# Substitution energy, distance to the site's neighbours and change in volume per atom of zirconium-doped crystals

We begin with a table of 8 zirconium-doped crystals and their substitution energy, distance to the site's neighbours and change in volume per atom. The values come from calculations with PET-OMAD-S, carried out in UPET.

```
crystal   crystal structure                      defect  substitution energy (eV)  mean distance to neighbours (Å)  change in volume (%)
NbMo3N4               P-6m2  Zr-doped, cell of 32 atoms                    -0.456                             2.24                 0.800
TaNbN2                P-6m2  Zr-doped, cell of 36 atoms                    -0.697                             2.26                 0.648
HfNbC2                 R-3m  Zr-doped, cell of 28 atoms                    -0.573                             2.29                 1.071
Hf8C5                  R-3m  Zr-doped, cell of 26 atoms                     0.037                             2.29                 0.247
HfTa4C5                R-3m  Zr-doped, cell of 40 atoms                     0.099                             2.30                 0.170
TiTaCo6              P4/mmm  Zr-doped, cell of 32 atoms                     0.479                             2.57                 0.846
TiW2              CdI2 type  Zr-doped, cell of 27 atoms                     0.719                             2.78                 1.087
Ti3Mn8Al               P3m1  Zr-doped, cell of 36 atoms                     0.381                             2.81                 1.171
```

There is a tendency in the table for the distance to the site's neighbours to be larger where the substitution energy is higher. Zr-doped NbMo3N4 and Zr-doped TaNbN2 are one example that goes against this tendency. Zr-doped NbMo3N4 has the higher substitution energy (-0.456 eV against -0.697 eV), but its distance to the site's neighbours is smaller: 2.24 Å against 2.26 Å. These energies describe neutral defects, where any added or removed atoms are exchanged with the pure elements.